# Calculated change in volume per atom and substitution energy of point defects in crystals that contain gallium

Each row is one of 14 point defects in crystals that contain gallium. The columns give the change in volume per atom and substitution energy. These were calculated in VASP 6.6.1 with PBEsol.

| crystal | crystal structure | defect | change in volume (%) | substitution energy (eV) |
|---|---|---|---|---|
| LiGaS2 | P-3m1 | Cl-doped, cell of 36 atoms | 1.14 | -0.22 |
| Al5GaN6 | P3m1 | Sc-doped, cell of 48 atoms | 1.38 | 0.19 |
| AlGa2Sb2As | P2_1 | In-doped, cell of 24 atoms | 1.68 | 0.27 |
| Ga5Pd | I4/mcm | Ni-doped, cell of 24 atoms | -1.87 | 0.41 |
| GaAlP2 | P3m1 | Se-doped, cell of 36 atoms | 0.88 | 0.53 |
| AlGaIn2P4 | P3m1 | Zn-doped, cell of 32 atoms | -0.52 | 1.18 |
| GaIn5N6 | P31m | Zn-doped, cell of 36 atoms | -1.31 | 1.43 |
| Ga5InP6 | Pmm2 | Cd-doped, cell of 24 atoms | 1.69 | 1.45 |
| AlGa3P4 | P-4m2 | Si-doped, cell of 32 atoms | 0.51 | 1.74 |
| Al2GaInN4 | Pm | Sn-doped, cell of 32 atoms | 2.71 | 2.40 |
| Ga2InCuO4 | P-6m2 | Cd-doped, cell of 32 atoms | 3.29 | 3.48 |
| AlGa5N6 | P3m1 | Ge-doped, cell of 48 atoms | 3.35 | 5.58 |
| ScAlGa2N4 | Pm | Pb-doped, cell of 32 atoms | 1.98 | 5.99 |
| AlGa2N3 | Cmc2_1 | Hg-doped, cell of 24 atoms | 4.25 | 7.01 |

The change in volume per atom is largest for Hg-doped AlGa2N3 (4.25 %) and smallest for Ni-doped Ga5Pd (-1.87 %). Crystals with a larger change in volume per atom mostly have a higher substitution energy. The tendency does not hold for Sc-doped Al5GaN6 and Zn-doped GaIn5N6. The change in volume per atom of Sc-doped Al5GaN6 is larger (1.38 %, against -1.31 % for Zn-doped GaIn5N6). Its substitution energy is lower (0.19 eV, against 1.43 eV).

The defects are neutral. Their energies are for atoms exchanged with the pure elements.